Below are 15 crystals that contain carbon. For each one, the table shows the formation energy, density of states near the Fermi level and volume per atom that come out of our PBEsol calculations in Quantum ESPRESSO 7.5.

```
crystal,formation energy (eV/atom),DOS within 0.2 eV of the Fermi level (states/eV per atom),volume per atom (Å³)
ZrTiMoC (P-6m2),-0.26,0.9,14.51
Hf4CN2 (I-4m2),-1.42,0.6,13.30
HfNb2CrC4 (R3m),-0.51,0.4,10.64
TaNb2CN2 (P-3m1),-1.00,0.4,10.68
Ti5CN4 (I4/m),-1.79,0.4,9.41
Hf5As4C (R-3m),-0.92,0.4,17.73
Hf5CO4 (R-3m),-2.06,0.4,11.65
Zr2Nb2CN3 (R-3m),-1.34,0.4,11.34
VW2CN2 (Cm),-0.70,0.3,9.61
Ta2Nb3CN4 (Cm),-1.16,0.3,10.74
TiTaC2 (P4/mmm),-0.87,0.3,10.46
HfTaNbC3 (Imm2),-0.80,0.3,11.34
Hf2TiNb2C5 (I4mm),-0.84,0.3,11.29
CsC8 (P6/mmm),-0.10,0.2,13.92
Hf2TiC3 (I4/mmm),-0.93,0.1,11.55
```

Of all these crystals, Ti5CN4 shows the smallest volume per atom at 9.41 Å³, while Hf5As4C reaches 17.73 Å³, the largest volume per atom here. Density of states near the Fermi level goes up and down with no clear relation to volume per atom in these crystals.